**Table of calculated density and volume per atom: crystals that contain oxygen**

The table lists the density and volume per atom of 13 crystals that contain oxygen, calculated with Vashishta in LAMMPS. The mean atomic mass in the table follows from the formula and is not a calculated result.

```
crystal  structure  density (g/cm³)  volume per atom (Å³)  mean atomic mass (u)
SiO2        P3_221            2.643                  12.6                 20.03
SiO2        P3_121            2.643                  12.6                 20.03
SiO2        P6_222            2.495                  13.3                 20.03
SiO2      P4_12_12            2.457                  13.5                 20.03
SiO2          Pccn            2.456                  13.5                 20.03
SiO2      P4_32_12            2.454                  13.5                 20.03
SiO2        C222_1            2.315                  14.4                 20.03
SiO2         I-42d            2.293                  14.5                 20.03
SiO2           R32            2.134                  15.6                 20.03
SiO2            P1            1.968                  16.9                 20.03
SiO2      P6_3/mmc            1.940                  17.1                 20.03
SiO2            C2            1.939                  17.2                 20.03
SiO2        P6_522            1.868                  17.8                 20.03
```

The table shows a tendency for the volume per atom to decrease as the density increases.